### Point defects in crystals that contain gallium: maximum gap near the Fermi level, change in volume per atom and distance to the site's neighbours

Below are maximum gap near the Fermi level, change in volume per atom and distance to the site's neighbours of 8 point defects in crystals that contain gallium. All values were calculated with PBE in ABINIT 10.8.3.

```
crystal    crystal structure                      defect  max. gap near the Fermi level (eV)  change in volume (%)  mean distance to neighbours (Å)
Al5GaN6                 P31m                     16.7% C                                 2.9                   3.1                             1.98
Ga3AlN4               Pmc2_1  Sn-doped, cell of 32 atoms                                 1.6                   3.7                             2.11
ScAlGaN3                P3m1  Zr-doped, cell of 24 atoms                                 1.1                   0.9                             2.22
GaN                 wurtzite   P-doped, cell of 36 atoms                                 1.3                   3.6                             2.23
GaAlP2                   R3m                    14.3% Si                                 1.6                  −0.9                             2.30
AlGa2N3                 P3m1  As-doped, cell of 36 atoms                                 1.5                   4.7                             2.31
Al3GaS6                   R3                     16.7% P                                 1.0                   2.5                             2.54
Al2GaInP4              P-4m2                    12.5% Bi                                 0.9                   5.8                             2.66
```

The largest distance to the site's neighbours belongs to Al2GaInP4 with 12.5% Bi (2.66 Å), the smallest to Al5GaN6 with 16.7% C (1.98 Å). A smaller distance to the site's neighbours is mostly found in crystals whose maximum gap near the Fermi level is larger. The trend fails for GaAlP2 with 14.3% Si against Zr-doped ScAlGaN3. Maximum gap near the Fermi level: 1.6 eV and 1.1 eV. Distance to the site's neighbours: 2.30 Å and 2.22 Å. So GaAlP2 with 14.3% Si has the larger maximum gap near the Fermi level, yet its distance to the site's neighbours is larger. Split by whether they contain nitrogen, the crystals give mean distance to the site's neighbours values of 2.17 Å (5 crystals) and 2.50 Å (the rest).